### Table of volume per atom, density, minimum direct gap and effective hole mass for crystals that contain oxygen

This table holds volume per atom, density, minimum direct gap and effective hole mass for 10 crystals that contain oxygen, each obtained from PBEsol calculations run in Quantum ESPRESSO.

| crystal | structure | volume per atom (Å³) | density (g/cm³) | minimum direct gap (eV) | hole mass (mₑ) |
|---|---|---|---|---|---|
| Au8SO3 | P-42m | 18.6 | 12.3 | 0.39 | 0.3 |
| Hf3TiO8 | Pm-3m | 10.3 | 9.6 | 1.59 | 0.7 |
| Zr2Pb3O7 | I4/mmm | 14.9 | 8.5 | 2.03 | 0.5 |
| Sc2AlBiO6 | P-6m2 | 12.8 | 5.5 | 2.08 | 0.9 |
| Ti3GeO8 | P2 | 9.9 | 4.8 | 2.51 | 1.7 |
| SrO2 | I4/mmm | 13.6 | 4.9 | 2.80 | 2.3 |
| La2Ti2O7 | Fd-3m | 12.7 | 5.8 | 2.90 | 0.6 |
| CaZr2PbO6 | Amm2 | 13.7 | 6.3 | 3.33 | 0.7 |
| K2MoO4 | spinel | 17.2 | 3.3 | 4.64 | 2.9 |
| LaScB2O6 | R-3 | 11.7 | 4.3 | 4.77 | 1.8 |

Of all entries, K2MoO4 reaches the largest effective hole mass (2.9 mₑ), while Au8SO3 has the smallest (0.3 mₑ). Crystals with a higher density mostly have a smaller effective hole mass. The trend breaks for Hf3TiO8 and La2Ti2O7. Although the density of Hf3TiO8 is higher, at 9.6 g/cm³ against 5.8 g/cm³, its effective hole mass of 0.7 mₑ is larger than the 0.6 mₑ of La2Ti2O7.